**Calculated band gap and ionisation energy for a set of films with (11-20) faces**

Listed below are 8 films with (11-20) faces together with their band gap and ionisation energy. These quantities were computed with LDA, and the calculations were run in VASP.

```json
[
  {"crystal": "Li3Sb(11-20)", "crystal structure": "P6_3/mmc", "film": "9.1 Å", "band gap (eV)": 0.674, "ionisation energy (eV)": 4.19},
  {"crystal": "SbAs(11-20)", "crystal structure": "R3m", "film": "6.1 Å", "band gap (eV)": 0.175, "ionisation energy (eV)": 4.86},
  {"crystal": "Ga2In2As3P(11-20)", "crystal structure": "R3m", "film": "10.2 Å", "band gap (eV)": 0.722, "ionisation energy (eV)": 5.14},
  {"crystal": "Mg3ZnO4(11-20)", "crystal structure": "P3m1", "film": "8.0 Å", "band gap (eV)": 2.311, "ionisation energy (eV)": 5.64},
  {"crystal": "GaAl3As4(11-20)", "crystal structure": "R3m", "film": "4.0 Å", "band gap (eV)": 1.733, "ionisation energy (eV)": 5.71},
  {"crystal": "MgHgSe2(11-20)", "crystal structure": "P3m1", "film": "8.5 Å", "band gap (eV)": 1.432, "ionisation energy (eV)": 6.00},
  {"crystal": "MgZn2CdO4(11-20)", "crystal structure": "P3m1", "film": "6.5 Å", "band gap (eV)": 1.461, "ionisation energy (eV)": 6.18},
  {"crystal": "Na2YScF8(11-20)", "crystal structure": "–", "film": "8 Å, Sc at the surface", "band gap (eV)": 6.424, "ionisation energy (eV)": 8.50}
]
```

Of all the entries, Na2YScF8(11-20) shows the highest ionisation energy (8.50 eV), while Li3Sb(11-20) shows the lowest ionisation energy (4.19 eV). The band gap and the ionisation energy vary largely in the same direction: a larger band gap usually coincides with a higher ionisation energy. A counterexample is provided by Mg3ZnO4(11-20) and MgHgSe2(11-20). With a band gap of 2.311 eV, Mg3ZnO4(11-20) exceeds the 1.432 eV of MgHgSe2(11-20) in this respect, yet its ionisation energy is lower: 5.64 eV, as opposed to 6.00 eV for MgHgSe2(11-20).